# Calculated longitudinal speed of sound, elastic constant C44 and bulk modulus for crystals that contain cadmium

Below are the longitudinal speed of sound, elastic constant C44 and bulk modulus of 12 crystals that contain cadmium. We calculated them with MACE-MPA-0, using MACE 0.3.16. Mean atomic mass comes from the chemical formula alone. No calculation was needed for it.

| crystal | structure | longitudinal speed of sound (km/s) | C44 (GPa) | mean atomic mass (u) | bulk modulus (GPa) |
|---|---|---|---|---|---|
| MgSc4CdO8 | F-43m | 7.209 | 78 | 31.8 | 134.5 |
| ZrCdCu2 | Heusler | 4.664 | 75 | 82.7 | 112.8 |
| MnCdCoSi | P4mm | 4.997 | 74 | 63.6 | 110.9 |
| HfCd2SnO6 | P4/m | 5.810 | 64 | 61.8 | 169.7 |
| Cd2Bi2O7 | Fd-3m | 4.698 | 50 | 68.6 | 102.8 |
| MgTi4CdO8 | F-43m | 6.643 | 39 | 32.6 | 156.9 |
| CdCuAgSiS4 | I-4 | 4.489 | 25 | 55.0 | 60.6 |
| In2Cd2O5 | P6_3/mmc | 4.842 | 23 | 59.4 | 116.5 |
| Be2Cd4Se3S3 | P3m1 | 4.096 | 16 | 66.7 | 55.1 |
| CdPbTeSe | R3m | 2.784 | 16 | 131.5 | 37.7 |
| CdCu5O6 | P3m1 | 4.786 | 12 | 43.8 | 115.6 |
| Mg6CdTe5Se2 | R3m | 3.846 | 11 | 75.3 | 38.9 |

The highest longitudinal speed of sound belongs to MgSc4CdO8, with 7.209 km/s. The lowest longitudinal speed of sound belongs to CdPbTeSe, with 2.784 km/s. Compare the longitudinal speed of sound with the bulk modulus. In most cases the crystal whose longitudinal speed of sound is higher also has the higher bulk modulus. MgSc4CdO8 is an exception. Its longitudinal speed of sound is higher than that of HfCd2SnO6 (7.209 km/s against 5.810 km/s). Yet its bulk modulus is lower: 134.5 GPa against 169.7 GPa. The same happens with MnCdCoSi and CdCu5O6. Of the two, MnCdCoSi has the higher longitudinal speed of sound: 4.997 km/s as against 4.786 km/s. But the bulk modulus of MnCdCoSi is lower than that of CdCu5O6, at 110.9 GPa as against 115.6 GPa. Split the table in two. The 3 crystals that contain selenium have a mean longitudinal speed of sound of 3.575 km/s. The others have a mean of 5.349 km/s.